# Films with (110) faces: electron affinity and minimum direct gap

For 11 films with (110) faces, electron affinity and minimum direct gap were computed at the r2SCAN+D3(BJ) level using GPAW and are summarized in the table. Crystal structures were relaxed beforehand with PBEsol.

```
crystal       crystal structure                    film  electron affinity (eV)  minimum direct gap (eV)
LuAuSn(110)        half-Heusler                   4.6 Å                     3.6                    0.367
GaAgTe2(110)              I-42d                   6.7 Å                     4.4                    1.219
BP(110)             zinc blende                  11.2 Å                     5.3                    1.396
InAlN2(110)               I-42d                  10.0 Å                     4.1                    1.599
CuCl(110)           zinc blende                   7.5 Å                     3.6                    1.756
CdSe(110)                     –  9 Å, Se at the surface                     4.2                    1.786
GaP(110)                      –  10 Å, P at the surface                     4.4                    1.932
BaO(110)              rock salt                  11.7 Å                     0.7                    2.187
SiC(110)            zinc blende         4.6 Å, H-capped                     2.3                    3.304
CsBr(110)             CsCl type                  12.0 Å                     0.7                    4.778
NaCl(110)             rock salt                   9.9 Å                     1.4                    5.126
```

Crystals with a larger minimum direct gap tend to have a smaller electron affinity. For GaP(110) and LuAuSn(110) the trend does not hold: GaP(110) has the larger minimum direct gap (1.932 eV, 0.367 eV for LuAuSn(110)), and its electron affinity of 4.4 eV is larger than the 3.6 eV of LuAuSn(110).